# Films that contain selenium: minimum direct gap and electron affinity

For 8 films that contain selenium, the minimum direct gap and electron affinity below were calculated with LDA using VASP. Before these calculations, each structure was relaxed with PBEsol.

```
crystal          crystal structure    film  minimum direct gap (eV)  electron affinity (eV)
ScBSe3(100)                  I-4m2   3.6 Å                      0.4                    4.88
Hg2TeSe(110)                Pmc2_1   7.8 Å                      0.5                    4.72
HgSe(10-10)                 P3_121   9.8 Å                      1.0                    4.89
Ge2SnSe3(010)                   Cm   4.0 Å                      1.4                    4.11
Pb2SeS(11-20)                 P3m1   4.2 Å                      1.5                    3.79
CdSnTeSe(11-20)                R3m   4.3 Å                      1.8                    3.92
ZnCd2SeS2(100)               I-4m2   4.1 Å                      1.9                    3.98
RbLiSe(100)                 P4/nmm  11.4 Å                      2.0                    2.27
```

The minimum direct gap is largest for RbLiSe(100) and smallest for ScBSe3(100), at 2.0 eV and 0.4 eV. The minimum direct gap mostly falls as the electron affinity rises, being smaller in crystals whose electron affinity is larger. The tendency fails for ZnCd2SeS2(100) compared with Pb2SeS(11-20): electron affinity 3.98 eV against 3.79 eV, yet minimum direct gap 1.9 eV against 1.5 eV, so its minimum direct gap is larger despite its larger electron affinity.